Distance to the site's neighbours and change in volume per atom for a set of antimony-doped crystals that contain germanium

Using VASP with r2SCAN, we calculated the distance to the site's neighbours and change in volume per atom of 12 antimony-doped crystals that contain germanium. The results are tabulated here.

```
crystal    crystal structure                      defect  mean distance to neighbours (Å)  change in volume (%)
Nb3Ge                  Pm-3n  Sb-doped, cell of 32 atoms                            2.940                  1.07
In2GeTe                I-42d  Sb-doped, cell of 32 atoms                            2.834                  2.16
Si4Ge3Sn5               P3m1  Sb-doped, cell of 36 atoms                            2.760                  1.65
Ge5Sn                  I-4m2  Sb-doped, cell of 30 atoms                            2.657                  1.05
SiGe2Pb                 Pmm2  Sb-doped, cell of 32 atoms                            2.648                  0.19
Ge                  P6_3/mmc  Sb-doped, cell of 32 atoms                            2.643                  2.61
SiGe                   P-3m1  Sb-doped, cell of 32 atoms                            2.592                  1.98
Si2Ge                     Pm  Sb-doped, cell of 24 atoms                            2.588                  2.11
Si3Ge3C2                P3m1  Sb-doped, cell of 32 atoms                            2.492                  2.24
MgGeN2                  R-3m  Sb-doped, cell of 28 atoms                            2.294                  6.29
Ge3N4                 P6_3/m  Sb-doped, cell of 28 atoms                            2.043                  2.96
GeO2                P4_2/mnm  Sb-doped, cell of 24 atoms                            2.015                  5.85
```

Among all entries, Sb-doped MgGeN2 has the largest change in volume per atom at 6.29 %, while Sb-doped SiGe2Pb has the smallest at 0.19 %. Crystals with a larger distance to the site's neighbours tend to have a smaller change in volume per atom.

This does not hold for Sb-doped In2GeTe and Sb-doped SiGe2Pb: Sb-doped In2GeTe has the larger distance to the site's neighbours (2.834 Å against 2.648 Å), but its change in volume per atom is larger (2.16 % against 0.19 %). Sb-doped Ge3N4 and Sb-doped GeO2 have nearly equal distances to the site's neighbours (2.043 Å and 2.015 Å) but clearly different changes in volume per atom (2.96 % and 5.85 %).